For 13 crystals of space group P-6m2, the formation energy and net spin moment per atom were calculated with PBE using GPAW, and the results are collected below.

```
crystal	formation energy (eV/atom)	net moment per atom (μB)
Co2AgPd	0.266	1.0
YMn6Ge4Sn2	-0.198	0.9
Cr3Co3Bi2	0.479	0.4
TaMnFe4	-0.080	1.7
Co8SiGe3	-0.139	0.0
Y2MnNiO6	-2.385	0.4
ZrCrN2	-0.727	0.7
V3Fe3Sn2	0.003	0.7
Mn4Bi3As	0.161	1.7
Ru8SiGe3	0.032	0.3
TaNbCo12Mo2	-0.139	0.2
Mn3Al3Ir2	-0.339	1.2
VIn2CS	0.200	0.2
```

Of all the crystals listed, Cr3Co3Bi2 comes out with the highest formation energy (0.479 eV/atom), while Y2MnNiO6 has the lowest (-2.385 eV/atom). Knowing the formation energy of a crystal in this table tells you little about its net spin moment per atom.